Crystals of space group P4/mmm that contain oxygen: density and volume per atom

The numbers below are calculated, not measured: density and volume per atom for 13 crystals of space group P4/mmm that contain oxygen, obtained with PBE in VASP 6.6.1. Unlike the other columns, the mean atomic mass is simply worked out from the formula. Bear in mind that some of these crystals exist only on paper, and calculations of this kind cannot tell whether all of them can be made.

```
crystal        density (g/cm³)  volume per atom (Å³)  mean atomic mass (u)
Ba2NbPbO6                  7.0                 15.98                  67.1
SrCaPb2O6                  6.8                 15.54                  63.8
ZrSn2PbO6                  7.0                 15.01                  63.2
BaSr2Hf4PbO12              8.3                 14.35                  71.3
HfSnPb2O6                  9.5                 14.18                  80.8
Sr2TaInO6                  6.6                 14.17                  56.7
CaHf2PbO6                  8.3                 14.05                  70.0
Sr3Fe2NiO6                 5.4                 13.61                  44.1
NbGaSn2O6                  6.5                 12.77                  49.6
Mg2ZrTiO6                  3.7                 12.57                  28.4
MgAl2PbO6                  6.0                 10.64                  38.1
Y2AlFeO6                   5.7                 10.46                  35.7
HfGeO4                     8.5                 10.29                  52.5
```

In this set, HfSnPb2O6 has the highest density, 9.5 g/cm³, and Mg2ZrTiO6 the lowest, 3.7 g/cm³. Mean atomic mass and density broadly move in the same direction in this set: a higher mean atomic mass tends to come with a higher density. For Ba2NbPbO6 and HfGeO4, the mean atomic mass is 67.1 u and 52.5 u, and the density is 7.0 g/cm³ and 8.5 g/cm³. Here the crystal with the higher mean atomic mass has the lower density, against the tendency. Although Ba2NbPbO6 has the heavier atoms, it is less dense than HfGeO4, because its volume per atom is 15.98 Å³ compared with 10.29 Å³. Density is mass over volume, and here the volume wins. The mean density is 8.7 g/cm³ for the 4 crystals that contain hafnium and 6.1 g/cm³ for all the others.